For 11 gallium-doped crystals, the density of states near the Fermi level and substitution energy were calculated with r2SCAN, using VASP, and are given below.

```
crystal   crystal structure                      defect  DOS within 0.4 eV of the Fermi level (states/eV per atom)  substitution energy (eV)
WSiC2                   R3m  Ga-doped, cell of 28 atoms                                                       0.34                       0.8
B13C2                  R-3m  Ga-doped, cell of 60 atoms                                                       0.17                       2.4
La4Pb3                I-43d  Ga-doped, cell of 28 atoms                                                       0.57                       1.0
Mo5Si3               I4/mcm  Ga-doped, cell of 32 atoms                                                       0.60                       0.7
CoSi2              fluorite  Ga-doped, cell of 24 atoms                                                       0.22                       2.3
NaPt3B               P6/mmm  Ga-doped, cell of 30 atoms                                                       0.24                       0.3
CaSi2                  R-3m  Ga-doped, cell of 48 atoms                                                       0.14                       0.0
TiMoSi                 Ima2  Ga-doped, cell of 24 atoms                                                       0.70                       1.0
Ni2Ge              P6_3/mmc  Ga-doped, cell of 36 atoms                                                       0.55                      -0.3
TiAl4Mo                Amm2  Ga-doped, cell of 36 atoms                                                       0.57                       0.1
WMoSi2C4               P3m1  Ga-doped, cell of 32 atoms                                                       0.38                       1.6
```

The calculated density of states near the Fermi level was highest for Ga-doped TiMoSi (0.70 states/eV per atom) and lowest for Ga-doped CaSi2 (0.14 states/eV per atom). Within this table, no clear connection was found between the density of states near the Fermi level of a crystal and its substitution energy. All defects were taken as neutral, with energies referred to atoms exchanged with the pure elements.